This page collects 19 crystals that contain indium together with their formation energy and band gap, which we calculated with r2SCAN using VASP. Note on the columns: the mean atomic mass follows from the formula alone and does not depend on the calculations. These results say nothing about whether every crystal listed here can be synthesised, and some are known only from calculations.

| crystal | structure | mean atomic mass (u) | formation energy (eV/atom) | band gap (eV) |
|---|---|---|---|---|
| YIn3Te4 | I422 | 117.97 | -0.5320 | 0.00 |
| In2CuSn3 | P6_3/mmc | 108.22 | 0.0803 | 0.00 |
| Nb15In | Pm-3m | 94.28 | -0.0182 | 0.00 |
| AlIn3Sb3N | R3m | 93.84 | -0.0718 | 0.00 |
| In4As3P | R3m | 89.38 | -0.3823 | 0.26 |
| In4B2Sb3As3 | C2 | 89.25 | -0.0169 | 0.28 |
| In8As5P3 | Amm2 | 86.63 | -0.3809 | 0.40 |
| In6Sb2P3N | P3m1 | 86.61 | -0.1083 | 0.00 |
| Al2In4Sb3P3 | Cm | 80.95 | -0.2772 | 0.32 |
| LiIn2Ge | F-43m | 77.30 | 0.0070 | 0.00 |
| In4TeSeO4 | Cmmm | 72.98 | -1.1124 | 0.00 |
| Ga6In2As5N3 | Pm | 66.54 | -0.2335 | 0.00 |
| GaIn3Cd2S8 | C2 | 63.96 | -0.7592 | 1.40 |
| AlIn7N8 | P-42m | 58.92 | -0.2900 | 0.32 |
| Y7ScIn4N12 | I4/mmm | 53.94 | -1.3143 | 0.54 |
| Y6ScInN8 | C2/m | 50.33 | -1.7689 | 0.92 |
| Sc4In3N7 | C2/m | 44.45 | -1.2231 | 1.29 |
| ScAl2In3N6 | C2 | 43.95 | -0.6877 | 2.17 |
| YSc2InN4 | Pmmm | 43.71 | -1.5369 | 1.08 |

- Sorting the table by mean atomic mass shows the formation energy mostly rising with it, so crystals with a higher mean atomic mass usually have a higher formation energy.
- One exception to this is YIn3Te4, which has a higher mean atomic mass than LiIn2Ge (117.97 u against 77.30 u), yet its formation energy of -0.5320 eV/atom is lower than the 0.0070 eV/atom of LiIn2Ge.
- Of all the crystals in the table, In2CuSn3 has the highest formation energy at 0.0803 eV/atom, while Y6ScInN8 has the lowest at -1.7689 eV/atom.